Calculated values of the maximum atomic spin moment and gap between filled and empty levels for 10 point defects in crystals that contain chlorine are summarized below. The calculations used LDA as implemented in VASP. All structures used here were relaxed beforehand with r2SCAN.

| crystal | crystal structure | defect | max. spin moment of an atom (μB) | gap between filled and empty levels (eV) |
|---|---|---|---|---|
| Cs3BrCl2 | P-3m1 | O-doped, cell of 24 atoms | 0.7 | 0.104 |
| KClO3 | P2_1/m | Te-doped, cell of 40 atoms | 0.2 | 0.461 |
| SrBiClO2 | Cmcm | 25% Se | 0.3 | 0.194 |
| Ac2BrClO2 | P4mm | Se-doped, cell of 24 atoms | 0.4 | 0.000 |
| CaCl2O4 | – | Ca vacancy, sheet, cell of 27 atoms | 0.1 | 0.000 |
| Cd2AgCCl | P4mm | Ni-doped, cell of 30 atoms | 0.6 | 0.000 |
| Hg3S2Cl2 | I2_13 | 12.5% Se | 0.4 | 0.311 |
| K2PtCl4 | P4/mmm | Cl vacancy, cell of 27 atoms | 0.5 | 0.504 |
| ThCl4 | I4_1/amd | Cl vacancy, cell of 29 atoms | 0.3 | 0.037 |
| BaClF | P4/nmm | Ba vacancy, cell of 23 atoms | 0.2 | 0.000 |

For these crystals, knowing the maximum atomic spin moment says little about the gap between filled and empty levels.